Using SIESTA with optB88-vdW, I obtained maximum atomic spin moment and gap between filled and empty levels for 6 point defects in crystals that contain aluminium. These are listed in the table. Before these calculations, I had relaxed the crystal structures with PBE.

```
crystal    crystal structure                                     defect  max. spin moment of an atom (μB)  gap between filled and empty levels (eV)
CaAlF5                  C2/c  F vacancy (site 1 of 3), cell of 27 atoms                               0.5                                     0.993
AlBN2                      –           C-doped, sheet, cell of 32 atoms                               0.7                                     0.943
Al2O3                   R-3c                 Pb-doped, cell of 40 atoms                               0.3                                     0.105
ScAl2InN4                 Pm                 Ge-doped, cell of 32 atoms                               0.4                                     0.067
AlN                rock salt                 Pb-doped, cell of 54 atoms                               0.3                                     0.000
ScAlGa2O6                 R3                 Zn-doped, cell of 40 atoms                               0.1                                     0.000
```

In most cases I see a larger maximum atomic spin moment go along with a larger gap between filled and empty levels. An exception is the F vacancy in CaAlF5: its gap between filled and empty levels (0.993 eV) is larger than that of C-doped AlBN2 (0.943 eV), yet its maximum atomic spin moment (0.5 μB) is smaller than that of C-doped AlBN2 (0.7 μB).